Calculated density, effective hole mass and effective electron mass for crystals that contain strontium

In this section we look at 19 crystals that contain strontium, whose density, effective hole mass and effective electron mass were calculated with rev-vdW-DF2 in CP2K 2026.2 and are given in the table below.

\begin{tabular}{lrrrr}
\hline
crystal & structure & density (g/cm³) & hole mass (mₑ) & electron mass (mₑ) \\
\hline
SrSiS2F2 & Pmn2\_1 & 3.0 & 2.73 & 0.55 \\
SrWO4 & I4\_1/a & 6.2 & 2.47 & 2.69 \\
Rb2Sr2I3Cl3 & Pmmm & 3.2 & 2.01 & 0.38 \\
SrClF & P4/nmm & 4.0 & 1.54 & 0.55 \\
SrAlGeH & P3m1 & 4.0 & 1.17 & 0.22 \\
SrCaCl4 & R-3m & 2.8 & 1.04 & 0.37 \\
SrCaBrCl3 & R3m & 3.1 & 1.03 & 0.35 \\
SrCaBr2Cl2 & R3m & 3.4 & 0.93 & 0.33 \\
SrAlSiH & P3m1 & 3.2 & 0.91 & 0.26 \\
SrAlGaS4 & P4/nbm & 3.1 & 0.89 & 0.37 \\
SrCaBr3Cl & R3m & 3.6 & 0.87 & 0.31 \\
Sr2H2BrCl & P4mm & 3.9 & 0.84 & 0.53 \\
SrCaBr4 & R-3m & 3.9 & 0.79 & 0.30 \\
SrSe & rock salt & 4.5 & 0.40 & 0.37 \\
Sr2Bi2Se5 & P-3m1 & 6.0 & 0.40 & 0.18 \\
Sr3MgSe4 & Pm-3m & 4.3 & 0.27 & 0.11 \\
SrAs2C & R-3m & 3.0 & 0.20 & 0.23 \\
SrZn2P2 & P-3m1 & 4.5 & 0.20 & 0.15 \\
SrMg2Sb2 & P-3m1 & 4.1 & 0.19 & 0.25 \\
\hline
\end{tabular}

In most cases, a crystal with a larger effective hole mass also has a larger effective electron mass, though this should be read as a tendency rather than a strict rule. The tendency does not hold for SrAlGeH and SrSe. With a larger effective hole mass (1.17 mₑ against 0.40 mₑ), SrAlGeH still has a smaller effective electron mass (0.22 mₑ against 0.37 mₑ). Of the crystals in the table, SrWO4 has the largest effective electron mass, 2.69 mₑ, and Sr3MgSe4 the smallest, 0.11 mₑ.